For 7 crystals that contain aluminium, the density and volume per atom given here were obtained from calculations with SevenNet-l3i5, performed in SevenNet. Unlike the other quantities, the mean atomic mass is determined by the formula alone and was not calculated.

| crystal | density (g/cm³) | mean atomic mass (u) | volume per atom (Å³) |
|---|---|---|---|
| La5AlO9 (P3m1) | 6.19 | 58 | 15.47 |
| Al3Rh (Cu3Au type) | 5.26 | 46 | 14.51 |
| AlCuSnAs2 (Pmmm) | 4.97 | 72 | 23.98 |
| MgZnAl4Se8 (F-43m) | 4.41 | 59 | 22.28 |
| Ti3Al5 (Pmmm) | 3.61 | 35 | 16.03 |
| AlB2 (P6/mmm) | 3.14 | 16 | 8.56 |
| Al5GaP6 (P3m1) | 2.59 | 33 | 20.85 |

Of all the entries, La5AlO9 shows the highest density (6.19 g/cm³), while Al5GaP6 shows the lowest density (2.59 g/cm³). A higher mean atomic mass is, for the most part, accompanied by a higher density. One deviation concerns AlCuSnAs2 and La5AlO9. The mean atomic mass is higher for AlCuSnAs2, at 72 u against 58 u, but the density of AlCuSnAs2, 4.97 g/cm³, is lower than that of La5AlO9, 6.19 g/cm³. The volume per atom of AlCuSnAs2 is 23.98 Å³, whereas that of La5AlO9 is 15.47 Å³. Because density is the mean atomic mass divided by this volume, the more spacious arrangement of AlCuSnAs2 makes it the less dense crystal even though its atoms are heavier.